**Band gap on the k-point mesh and maximum atomic spin moment of crystals of space group Fmm2**

For 13 crystals of space group Fmm2, we calculated the band gap on the k-point mesh and maximum atomic spin moment with r2SCAN, using VASP. The results are collected in the table below. The relaxation of the structures was carried out with PBE+U, before the calculations reported here. A gap below 0.1 eV counts as zero. The column with the mean atomic mass needs no calculation, since the formula fixes it.

```
crystal       mean atomic mass (u)  gap on the k-point mesh (eV)  max. spin moment of an atom (μB)
Fe6Pb4O13                    59.65                          1.66                              3.95
Ca2Ta3Ni2O10                 52.96                          0.00                              0.97
Sr4Mn2TlO9                   50.55                          0.00                              3.27
KBa2Co3O6                    48.88                          0.00                              1.64
Ba4Co6SeO16                  45.85                          0.45                              2.86
Sr4V2AgO9                    44.01                          0.00                              0.57
Sr4Co6WO16                   42.37                          0.00                              2.73
Rb3Co2F7                     42.27                          0.00                              2.76
Sr4Fe6O13                    38.85                          2.20                              3.97
Sr4Co6SO16                   36.75                          0.49                              2.85
Ca4Ni6WO16                   35.27                          1.03                              1.84
Ca4Mn6O13                    30.34                          0.65                              3.49
Mg4Fe6O13                    27.84                          2.20                              3.96
```

Of all entries, Sr4Fe6O13 has the largest maximum atomic spin moment (3.97 μB), while Sr4V2AgO9 has the smallest (0.57 μB). The maximum atomic spin moment and the band gap on the k-point mesh broadly follow each other in this table: where one is larger, the other is mostly larger. An example that does not fit is Sr4Mn2TlO9, whose maximum atomic spin moment (3.27 μB) is larger than that of Ca4Ni6WO16 (1.84 μB), although its band gap on the k-point mesh (0.00 eV) is smaller than that of Ca4Ni6WO16 (1.03 eV). The mean maximum atomic spin moment is 3.96 μB among the 3 crystals that contain iron and 2.30 μB among all others.

Whether all of these crystals can be made is not something these calculations answer. Some of them exist only on paper.